Results for point defects in crystals that contain lanthanum: distance to the site's neighbours, maximum gap near the Fermi level and change in volume per atom

The table below lists the distance to the site's neighbours, maximum gap near the Fermi level and change in volume per atom of 10 point defects in crystals that contain lanthanum, all calculated with PBE in VASP.

```
crystal     crystal structure                                                                defect  mean distance to neighbours (Å)  max. gap near the Fermi level (eV)  change in volume (%)
La3Si2N3O4               Immm                                                                 25% F                             2.70                                 0.7                 4.213
LaAlO3                 I4/mcm                                            Sn-doped, cell of 40 atoms                             2.03                                 3.5                 3.197
LaCuSO                 P4/nmm                                            Te-doped, cell of 32 atoms                             2.68                                 1.6                 2.769
RbLaAl2As2                 Pm                                            Sb-doped, cell of 24 atoms                             2.85                                 0.3                 1.230
CsLaZnTe3                Cmcm                                                              16.7% Al                             2.71                                 1.5                 0.949
Ba2LaTaO6                 R-3                                                               8.33% N                             2.07                                 2.2                 0.914
LaYAl2O6                  R32                                            Sr-doped, cell of 40 atoms                             2.48                                 4.5                 0.746
RbLaO2                   R-3m                                             N-doped, cell of 28 atoms                             2.59                                 2.2                 0.722
LaLuSO2                  P3m1  Ca-doped, +1.5% biaxial strain in the (0001) plane, cell of 35 atoms                             2.44                                 2.5                -0.388
La2O3                   P-3m1                                            Zr-doped, cell of 30 atoms                             2.28                                 3.7                -2.454
```

The distance to the site's neighbours and the maximum gap near the Fermi level largely run against each other here: a larger distance to the site's neighbours usually comes with a smaller maximum gap near the Fermi level. One departure concerns Sr-doped LaYAl2O6 and Ba2LaTaO6 with 8.33% N. With 2.48 Å, Sr-doped LaYAl2O6 has a larger distance to the site's neighbours than Ba2LaTaO6 with 8.33% N with 2.07 Å, but its maximum gap near the Fermi level is larger: 4.5 eV compared with 2.2 eV. Looking at the distance to the site's neighbours, the largest value belongs to Sb-doped RbLaAl2As2 (2.85 Å) and the smallest to Sn-doped LaAlO3 (2.03 Å).